# Calculated formation energy and minimum direct gap of crystals of space group R-3m

The following table gathers 18 crystals of space group R-3m, together with their formation energy and minimum direct gap as calculated at the PBE level in VASP. Unlike the other columns, the mean atomic mass was not calculated but simply follows from the formula of each crystal.

| crystal | formation energy (eV/atom) | minimum direct gap (eV) | mean atomic mass (u) |
|---|---|---|---|
| Ga4C3 | 0.50 | 1.01 | 45.0 |
| NbAgN2 | -0.18 | 1.11 | 57.2 |
| CuAg3I4 | -0.20 | 0.30 | 111.8 |
| TaNbAl2Fe4 | -0.44 | 0.33 | 68.9 |
| LiSbTe2 | -0.45 | 0.77 | 96.0 |
| SnPb4S5 | -0.51 | 0.27 | 110.8 |
| CuBiCl4 | -0.60 | 0.89 | 69.1 |
| KAsO2 | -1.05 | 1.73 | 36.5 |
| Na3LiI4 | -1.35 | 3.67 | 72.9 |
| RbKSn2O3 | -1.44 | 1.27 | 58.6 |
| LaY4N5 | -1.62 | 0.45 | 56.5 |
| Li2NbCo3O8 | -1.71 | 0.84 | 29.4 |
| KLi6BiO6 | -1.72 | 1.52 | 27.6 |
| NaYSe2 | -1.72 | 2.78 | 67.5 |
| AgSbF4 | -1.82 | 2.61 | 50.9 |
| Cs2BrCl | -1.94 | 4.43 | 95.3 |
| RbLaCl4 | -2.30 | 4.04 | 61.0 |
| LaTaO4 | -3.06 | 3.00 | 64.0 |

As for the minimum direct gap, the two ends of the range are marked by Cs2BrCl with 4.43 eV and by SnPb4S5 with 0.27 eV. On the whole, the minimum direct gap falls as the formation energy rises: where the formation energy is higher, the minimum direct gap is usually smaller. Contrary to this tendency, Ga4C3 has a higher formation energy than SnPb4S5 (0.50 eV/atom against -0.51 eV/atom), while its minimum direct gap is larger (1.01 eV against 0.27 eV). For the 3 crystals in the table that contain chlorine, the minimum direct gap averages 3.12 eV. The other crystals have a mean minimum direct gap of 1.44 eV.